The table below lists the longitudinal speed of sound, elastic constant C13, elastic constant C12 and c-axis thermal expansion coefficient at 300 K of 10 crystals of space group P6_3/mmc, and every value in it was calculated with PET-OMAD-S in UPET 0.3.1.

| crystal | longitudinal speed of sound (km/s) | C13 (GPa) | C12 (GPa) | c-axis thermal expansion coefficient at 300 K (×10⁻⁶/K) |
|---|---|---|---|---|
| RbAuTe | 2.74 | 12 | 42.4 | 41.21 |
| BaAgBi | 2.90 | 20 | 28.9 | 46.05 |
| BaAuSb | 3.19 | 26 | 44.3 | 27.09 |
| Sn | 3.33 | 27 | 30.6 | -3.21 |
| SrAuSb | 3.38 | 24 | 55.2 | 8.14 |
| BaLiAs | 3.94 | 24 | 15.6 | 7.49 |
| InAuO2 | 4.35 | 108 | 77.8 | 3.41 |
| SrAgP | 4.49 | 28 | 47.9 | 32.34 |
| LiNbS2 | 5.85 | 35 | 61.2 | 24.20 |
| LiNbO2 | 7.12 | 24 | 128.1 | 22.06 |

Of all the crystals listed, LiNbO2 has the highest longitudinal speed of sound (7.12 km/s) and RbAuTe the lowest (2.74 km/s). The longitudinal speed of sound and the elastic constant C12 generally go up together here: where the longitudinal speed of sound is higher, the elastic constant C12 is usually higher too. The comparison of BaLiAs with RbAuTe goes against the trend. Although BaLiAs has the higher longitudinal speed of sound of the two, 3.94 km/s rather than 2.74 km/s, its elastic constant C12 is lower: 15.6 GPa against 42.4 GPa. Among the crystals listed, 3 contain lithium. Their longitudinal speed of sound averages 5.64 km/s, compared with 3.48 km/s for the others.